For each of 7 crystals that contain tin, the table gives the mean nearest-neighbour distance and shear modulus, computed with SevenNet-l3i5+D3(BJ) using the SevenNet code.

```
crystal,structure,mean nearest-neighbour distance (Å),shear modulus (GPa)
BaCaSn2O6,P4/mmm,2.2063,84.8
Si2GeSnO8,Cmm2,1.8213,139.2
HfZn2SnO6,Cm,1.9745,44.9
Mg3ZnSi2Sn2O12,P1,1.8411,46.1
Ba3SrSn4O8,P1,2.2323,22.6
ZnAl2SnO6,P-3m1,1.9005,55.7
TiSnSe3S,P3m1,2.5970,17.7
```

For shear modulus, Si2GeSnO8 sits at the upper end of the table with 139.2 GPa and TiSnSe3S at the lower end with 17.7 GPa. The shear modulus and the mean nearest-neighbour distance pull in opposite directions for most of these crystals, a higher shear modulus generally coming with a smaller mean nearest-neighbour distance. The trend is not without exceptions. The shear modulus of BaCaSn2O6 is higher than that of Mg3ZnSi2Sn2O12, 84.8 GPa compared with 46.1 GPa, but the mean nearest-neighbour distance of BaCaSn2O6 is larger: 2.2063 Å against 1.8411 Å.